Computed mean nearest-neighbour distance and effective hole mass of crystals of three elements

Here 11 crystals of three elements appear with their mean nearest-neighbour distance and effective hole mass, each computed with r2SCAN using VASP 6.6.1.

```
crystal   structure  mean nearest-neighbour distance (Å)  hole mass (mₑ)
Sn2SO5         C2/m                                 1.76            1.28
SiGe3O8        P2/m                                 1.84            1.29
ZrAl2O5        Cmcm                                 1.88            1.18
Mg2Sb2O7       C2/m                                 1.91            4.22
MgCdO2       P4/nmm                                 2.11            0.75
Sc4InN5        C2/m                                 2.23            0.54
GeSnS4          I-4                                 2.26            0.67
Hf2TeN2        Immm                                 2.30            0.67
Al2Se2S          Cm                                 2.33            0.86
AlIn5P6        Pmm2                                 2.49            0.23
Mg4As2Te      P-6m2                                 2.58            0.52
```

The effective hole mass ranges from 0.23 mₑ for AlIn5P6 to 4.22 mₑ for Mg2Sb2O7. The mean nearest-neighbour distance and the effective hole mass largely move in opposite directions. Compare Al2Se2S with Sc4InN5: Al2Se2S has the larger mean nearest-neighbour distance (2.33 Å versus 2.23 Å) but the larger effective hole mass (0.86 mₑ versus 0.54 mₑ). Nearly equal mean nearest-neighbour distances, 1.88 Å for ZrAl2O5 and 1.91 Å for Mg2Sb2O7, come with effective hole masses that differ clearly, 1.18 mₑ and 4.22 mₑ.